The table below gives the density of states near the Fermi level and distance to the site's neighbours of 12 point defects in crystals that contain germanium, calculated with r2SCAN in the unnamed plane-wave code.

| crystal | crystal structure | defect | DOS within 0.4 eV of the Fermi level (states/eV per atom) | mean distance to neighbours (Å) |
|---|---|---|---|---|
| Hf5Ge3 | P6_3/mcm | Zr-doped, cell of 32 atoms | 0.461 | 3.221 |
| Sc4Ge3 | I-43d | 8.33% Sn | 0.485 | 2.950 |
| Ti3WSi3Ge | Pm | 16.7% Al | 0.508 | 2.803 |
| V3Ge | Pm-3n | Mn-doped, cell of 32 atoms | 1.113 | 2.728 |
| W2Si3Ge | Cmmm | Nb-doped, cell of 24 atoms | 0.177 | 2.635 |
| Si7Ge | R3 | In-doped, cell of 32 atoms | 0.118 | 2.600 |
| Ge2Te3 | – | 6.25% Al, sheet | 0.415 | 2.561 |
| Si2Ge3C | Imm2 | 6.67% Bi | 0.106 | 2.545 |
| GeSn2C | P-4m2 | In-doped, cell of 32 atoms | 0.171 | 2.455 |
| ThRu2Ge2 | I4/mmm | Si-doped, cell of 25 atoms | 0.433 | 2.419 |
| Si3Ge2C | Cm | 25% As | 0.171 | 2.402 |
| Si6GeC | R3m | P-doped, cell of 32 atoms | 0.114 | 2.064 |

The distance to the site's neighbours and the density of states near the Fermi level broadly rise together: entries whose distance to the site's neighbours is larger mostly have a density of states near the Fermi level that is higher too. One departure from the trend involves In-doped Si7Ge and Si-doped ThRu2Ge2. The distance to the site's neighbours is 2.600 Å for In-doped Si7Ge and 2.419 Å for Si-doped ThRu2Ge2, whereas the density of states near the Fermi level is 0.118 states/eV per atom and 0.433 states/eV per atom respectively, so the density of states near the Fermi level of In-doped Si7Ge is lower despite its larger distance to the site's neighbours.

Likewise, Zr-doped Hf5Ge3 has a larger distance to the site's neighbours than Mn-doped V3Ge (3.221 Å and 2.728 Å respectively), whereas its density of states near the Fermi level, at 0.461 states/eV per atom, is lower than that of Mn-doped V3Ge, at 1.113 states/eV per atom. In terms of density of states near the Fermi level, Mn-doped V3Ge (1.113 states/eV per atom) and Si2Ge3C with 6.67% Bi (0.106 states/eV per atom) mark the two ends of the range. If the table is divided according to whether the crystals contain carbon, the 4 that do have a mean density of states near the Fermi level of 0.141 states/eV per atom and the rest 0.464 states/eV per atom.